# Crystals that contain zinc and their calculated bulk modulus, Debye temperature, minimum direct gap and longitudinal speed of sound

This table gives the bulk modulus, Debye temperature, minimum direct gap and longitudinal speed of sound of 7 crystals that contain zinc, as obtained from LDA calculations carried out in GPAW.

```
crystal     structure  bulk modulus (GPa)  elastic Debye temperature (K)  minimum direct gap (eV)  longitudinal speed of sound (km/s)
MgZnS2          P-4m2                  73                          348.5                    2.585                                5.81
ZnSe      zinc blende                  72                          285.1                    1.280                                4.54
MgZnSeS          P3m1                  65                          291.3                    1.645                                4.97
Mg3ZnSe4       P4/mmm                  73                          382.6                    0.701                                5.26
ZnS       zinc blende                  87                          370.3                    2.147                                5.61
ZnAl2Se4          I-4                  47                          289.4                    2.218                                4.32
ZnCdSe2         P-4m2                  65                          228.9                    0.705                                4.05
```

In most cases, a higher longitudinal speed of sound goes together with a higher Debye temperature. A comparison of MgZnS2 with Mg3ZnSe4 runs against this tendency: MgZnS2 has a higher longitudinal speed of sound (5.81 km/s against 5.26 km/s), and yet its Debye temperature, 348.5 K, is lower than the 382.6 K of Mg3ZnSe4. The longitudinal speed of sound ranges from 4.05 km/s for ZnCdSe2 to 5.81 km/s for MgZnS2.